**Computed work function and net spin moment per atom of films that contain iron**

Calculations with WC in GPAW gave the work function and net spin moment per atom of 10 films that contain iron, which are listed in the table. The structures used here had first been relaxed with PBE.

| crystal | crystal structure | film | work function (eV) | net moment per atom (μB) |
|---|---|---|---|---|
| FeNi2Ru(101) | – | 8 Å, Ru at the surface | 5.3 | 1.09 |
| FeNi(101) | – | 8 Å, Fe at the surface | 5.0 | 1.70 |
| Fe3Ni(111) | Cu3Au type | 8.3 Å | 4.9 | 2.15 |
| Fe2TeSe(11-20) | P-6m2 | 8.0 Å | 4.9 | 1.52 |
| FeSb2(010) | Pnnm | 16.3 Å | 4.7 | 0.42 |
| Fe2Sb3As(010) | – | 13 Å, As at the surface | 4.5 | 0.32 |
| FeNiCu3(001) | – | 11 Å, Fe at the surface | 4.1 | 0.69 |
| Mn2Fe3(001) | – | 7 Å, Mn at the surface | 3.9 | 2.45 |
| Fe3Co2(001) | – | 7 Å, Co at the surface | 3.4 | 2.24 |
| Fe2O3(0001) | R-3c | 8.9 Å | 3.4 | 1.12 |

No clear connection between the net spin moment per atom and the work function appeared in these data.